Here are 15 films that contain oxygen with their surface energy, band gap, ionisation energy and electron affinity. These values come from r2SCAN calculations run in VASP.

| crystal | crystal structure | film | surface energy (J/m²) | band gap (eV) | ionisation energy (eV) | electron affinity (eV) |
|---|---|---|---|---|---|---|
| LiNbO2(11-20) | P6_3/mmc | 7.2 Å | 2.408 | 0.55 | 3.043 | 2.5 |
| MgZn4O5(100) | C2/m | 4.3 Å | 2.215 | 0.18 | 5.081 | 4.9 |
| LiInSi2O6(001) | C2/c | 7.6 Å | 1.577 | 2.15 | 6.253 | 4.1 |
| YAlO3(11-20) | R-3c | 5.3 Å | 1.407 | 4.62 | 6.574 | 2.0 |
| MgZnO2(11-20) | R3m | 4.8 Å | 1.381 | 2.44 | 5.617 | 3.2 |
| Y2Si2O7(010) | P2_1/c | 5.4 Å | 1.236 | 4.30 | 6.407 | 2.1 |
| ZrGeO4(001) | I4_1/a | 7.9 Å | 1.138 | 4.49 | 7.826 | 3.3 |
| MgO(001) | rock salt | 6.2 Å | 1.105 | 4.15 | 5.448 | 1.3 |
| WO3(100) | P4/ncc | 13.1 Å | 1.018 | 1.43 | 8.992 | 7.6 |
| ZnCdO2(010) | Cm | 5.1 Å | 1.000 | 1.36 | 5.911 | 4.6 |
| HfTiO4(100) | I-4m2 | 7.8 Å | 0.885 | 3.42 | 7.129 | 3.7 |
| CdO(001) | rock salt | 18.8 Å | 0.764 | 0.15 | 5.002 | 4.9 |
| LaCuO2(11-20) | R-3m | 3.9 Å | 0.725 | 2.69 | 4.197 | 1.5 |
| BaO2(001) | I4/mmm | 13.5 Å | 0.341 | 2.84 | 4.647 | 1.8 |
| KClO3(010) | P2_1/m | 14.0 Å | 0.236 | 5.72 | 6.989 | 1.3 |

In this set, KClO3(010) has the largest band gap, 5.72 eV, and CdO(001) the smallest, 0.15 eV. On the whole, electron affinity and band gap move in opposite directions here. Where the electron affinity is larger, the band gap is usually smaller.

For ZrGeO4(001) and LaCuO2(11-20), the electron affinity is 3.3 eV and 1.5 eV, and the band gap is 4.49 eV and 2.69 eV. Here the crystal with the larger electron affinity has the larger band gap, against the tendency. A further case is LiInSi2O6(001) against LiNbO2(11-20). With 4.1 eV against 2.5 eV, LiInSi2O6(001) has the larger electron affinity, but its band gap is larger: 2.15 eV against 0.55 eV. If you take the 3 entries that contain zinc, their band gap averages 1.33 eV. For the others the average is 3.04 eV.